Calculated volume per atom, density, band gap and formation energy are given below for 11 crystals of space group R-3. All values were obtained with rev-vdW-DF2 using VASP.

```
crystal,volume per atom (Å³),density (g/cm³),band gap (eV),formation energy (eV/atom)
MgGeO3,9.891,4.9,3.813,-2.35
HfSnO3,17.243,6.6,2.305,-2.76
Sn2O3,17.249,5.5,2.441,-1.64
CrSiS3,18.560,3.2,0.571,-0.71
CrSiSe3,21.777,4.8,0.690,-0.44
CrCl3,21.830,3.0,1.603,-1.28
Ag2ReCl6,22.757,5.0,0.502,-0.65
HfCl3,23.272,5.1,0.000,-1.81
NiPTe3,23.931,6.6,0.000,-0.01
CrSiTe3,27.347,5.6,0.404,-0.13
MoSn2Te6,29.805,6.8,0.000,-0.11
```

The largest volume per atom here belongs to MoSn2Te6 (29.805 Å³), and the smallest to MgGeO3 (9.891 Å³). Where the band gap is larger, the volume per atom is usually smaller, although the relation is not strict. CrCl3 does not follow this pattern: its band gap is larger than that of CrSiS3 (1.603 eV against 0.571 eV), yet its volume per atom is larger (21.830 Å³ against 18.560 Å³). The same departure is seen for CrSiTe3 relative to HfCl3, where CrSiTe3 has the larger band gap (0.404 eV against 0.000 eV) and yet a volume per atom that is larger (27.347 Å³ versus 23.272 Å³). Along the series CrSiS3 18.560 Å³, CrSiSe3 21.777 Å³, CrSiTe3 27.347 Å³, in which one element is replaced by the next down its group, the volume per atom rises at each step.